For 16 point defects in crystals that contain zirconium, the density of states near the Fermi level and change in volume per atom were calculated with PBE, using VASP, and are summarised in the table.

```
crystal      crystal structure                                            defect  DOS within 0.4 eV of the Fermi level (states/eV per atom)  change in volume (%)
ZrAlB4                    Pmmm     25% Cd, +1% biaxial strain in the (001) plane                                                        0.2                  0.85
ZrHf3C4                   R-3m                        Mo-doped, cell of 32 atoms                                                        0.2                 −1.36
Zr2Hf3C2N3                 R3m                                          16.7% Ta                                                        0.2                 −0.88
ZrHfCN                  P4/mmm                        Ti-doped, cell of 32 atoms                                                        0.2                 −0.82
ZrHf4NbN6                 P3m1                                            25% Pb                                                        0.3                 13.48
ZrHf3N4                  Pm-3m                        Mo-doped, cell of 32 atoms                                                        0.3                 −1.04
ZrTiSi4                 P2_1/m                        Ta-doped, cell of 24 atoms                                                        0.3                 −1.71
Zr3HfN4                   Pmmm                                          16.7% Bi                                                        0.3                  4.97
Zr7HfN8                 I4/mmm                                          7.14% Sn                                                        0.3                  1.63
ZrTaCN                     R3m  25% Nb, +4.5% biaxial strain in the (0001) plane                                                        0.3                  0.10
ZrTi5N6                  P-3m1                                           5.56% B                                                        0.4                  1.03
ZrTiN2                    Amm2                        Mo-doped, cell of 24 atoms                                                        0.4                  0.27
ZrNbCN                  P4/mmm                                             25% V                                                        0.4                 −3.99
Zr6CN3                      R3                         O-doped, cell of 30 atoms                                                        0.5                  0.00
Zr3Ti4PdSi8                 Pm                                          12.5% Sc                                                        0.5                  1.09
ZrHf                   WC type                        Sc-doped, cell of 36 atoms                                                        1.0                 −0.02
```

Within this set, the change in volume per atom cannot be inferred from the density of states near the Fermi level, as no clear relation between them is seen. For ZrHf4NbN6 with 25% Pb, a change in volume per atom of 13.48 % is obtained, the largest in the table. The smallest, −3.99 %, is obtained for ZrNbCN with 25% V.